Below are the surface energy and mean nearest-neighbour distance for 15 films that contain nickel. All values were calculated with MACE-MPA-0 using MACE.

```json
[
  {"crystal": "FeNi2(110)", "crystal structure": "Pmmm", "film": "4.0 Å", "surface energy (J/m²)": 1.83, "mean nearest-neighbour distance (Å)": 2.42},
  {"crystal": "CoNiB(010)", "crystal structure": "Ima2", "film": "7.4 Å", "surface energy (J/m²)": 3.09, "mean nearest-neighbour distance (Å)": 2.03},
  {"crystal": "NiAs2(010)", "crystal structure": "Pnnm", "film": "8.6 Å", "surface energy (J/m²)": 0.71, "mean nearest-neighbour distance (Å)": 2.34},
  {"crystal": "TiNi3(111)", "crystal structure": "Cu3Au type", "film": "8.2 Å", "surface energy (J/m²)": 1.94, "mean nearest-neighbour distance (Å)": 2.49},
  {"crystal": "MnCoNi2(110)", "crystal structure": "F-43m", "film": "7.9 Å", "surface energy (J/m²)": 1.78, "mean nearest-neighbour distance (Å)": 2.41},
  {"crystal": "CoNiSi4(101)", "crystal structure": "P4/mmm", "film": "6.2 Å", "surface energy (J/m²)": 1.30, "mean nearest-neighbour distance (Å)": 2.29},
  {"crystal": "Cr2NiTe4(001)", "crystal structure": "C2/m", "film": "11.9 Å", "surface energy (J/m²)": 0.80, "mean nearest-neighbour distance (Å)": 2.62},
  {"crystal": "NiCu(11-20)", "crystal structure": "R-3m", "film": "3.7 Å", "surface energy (J/m²)": 1.97, "mean nearest-neighbour distance (Å)": 2.42},
  {"crystal": "Ni2Cu3(001)", "crystal structure": "Immm", "film": "12.4 Å", "surface energy (J/m²)": 1.64, "mean nearest-neighbour distance (Å)": 2.50},
  {"crystal": "Al3Ni(010)", "crystal structure": "Pnma", "film": "3.7 Å", "surface energy (J/m²)": 1.49, "mean nearest-neighbour distance (Å)": 2.42},
  {"crystal": "NiAs(11-20)", "crystal structure": "NiAs type", "film": "9.1 Å", "surface energy (J/m²)": 0.93, "mean nearest-neighbour distance (Å)": 2.38},
  {"crystal": "FeNiB2(010)", "crystal structure": "Pmn2_1", "film": "15.3 Å", "surface energy (J/m²)": 2.28, "mean nearest-neighbour distance (Å)": 1.93},
  {"crystal": "Co4Ni(100)", "crystal structure": "C2/m", "film": "10.6 Å", "surface energy (J/m²)": 2.49, "mean nearest-neighbour distance (Å)": 2.43},
  {"crystal": "In3Ni2(10-10)", "crystal structure": "P-3m1", "film": "3.8 Å", "surface energy (J/m²)": 1.06, "mean nearest-neighbour distance (Å)": 2.54},
  {"crystal": "FeCo2Ni4(11-20)", "crystal structure": "R-3m", "film": "6.1 Å", "surface energy (J/m²)": 2.58, "mean nearest-neighbour distance (Å)": 2.41}
]
```

For these crystals, the mean nearest-neighbour distance does not follow the surface energy in any clear way. The mean nearest-neighbour distance ranges from 1.93 Å for FeNiB2(010) to 2.62 Å for Cr2NiTe4(001).